Listed here are 6 hydrogen-doped crystals, each with its distance to the site's neighbours and change in volume per atom as calculated in the chgnet package at the CHGNet 0.3.0 level.

| crystal | crystal structure | defect | mean distance to neighbours (Å) | change in volume (%) |
|---|---|---|---|---|
| ZrN | rock salt | H-doped, cell of 32 atoms | 2.32 | -0.26 |
| ZrO2 | P2_1/c | H-doped, cell of 24 atoms | 2.16 | -0.26 |
| TiIrO4 | Cmmm | H-doped, cell of 24 atoms | 1.92 | 0.10 |
| CaCd5O6 | C2/m | H-doped, cell of 24 atoms | 2.48 | 1.02 |
| SrO | rock salt | H-doped, cell of 32 atoms | 2.69 | 1.02 |
| Ba5Ta4O15 | P-3m1 | H-doped, cell of 24 atoms | 1.93 | 1.10 |

H-doped SrO shows the largest distance to the site's neighbours in this set, 2.69 Å, and H-doped TiIrO4 the smallest, 1.92 Å. No clear trend links the distance to the site's neighbours to the change in volume per atom in the data shown here. A similar distance to the site's neighbours does not guarantee a similar change in volume per atom, as H-doped TiIrO4 and H-doped Ba5Ta4O15 show. Their distance to the site's neighbours values are 1.92 Å and 1.93 Å, but their change in volume per atom values are 0.10 % and 1.10 %.